For each of 14 crystals of space group P4/mmm, the table records the Poisson's ratio, density and Young's modulus as calculated with r2SCAN in GPAW.

| crystal | Poisson's ratio | density (g/cm³) | Young's modulus (GPa) |
|---|---|---|---|
| LiMg | 0.22 | 1.28 | 43.4 |
| NaLiCl2 | 0.23 | 2.13 | 50.7 |
| MgAl | 0.24 | 2.25 | 92.3 |
| MnAl2 | 0.19 | 3.69 | 169.1 |
| CaMgSe2 | 0.22 | 3.91 | 95.5 |
| LiSb | 0.33 | 4.92 | 44.1 |
| In2AsP | 0.29 | 6.39 | 99.7 |
| ScInN2 | 0.24 | 6.47 | 308.1 |
| MnGa2 | 0.25 | 6.60 | 144.1 |
| LiPb | 0.33 | 7.99 | 36.4 |
| TaAl | 0.37 | 10.38 | 133.7 |
| NbCoRu2 | 0.30 | 10.74 | 332.1 |
| Pt2SeS | 0.38 | 12.21 | 105.9 |
| CoRu2W | 0.27 | 13.92 | 430.2 |

The Poisson's ratio is highest for Pt2SeS and lowest for MnAl2, the two values being 0.38 and 0.19. On the whole, the density is higher where the Poisson's ratio is higher. The tendency does not hold for LiSb and CoRu2W. With a Poisson's ratio of 0.33, LiSb exceeds CoRu2W (0.27), while its density of 4.92 g/cm³ is lower than the 13.92 g/cm³ of CoRu2W. NaLiCl2 and MnAl2 also depart from the tendency: NaLiCl2 has the higher Poisson's ratio (0.23 against 0.19), yet its density of 2.13 g/cm³ is lower than the 3.69 g/cm³ of MnAl2.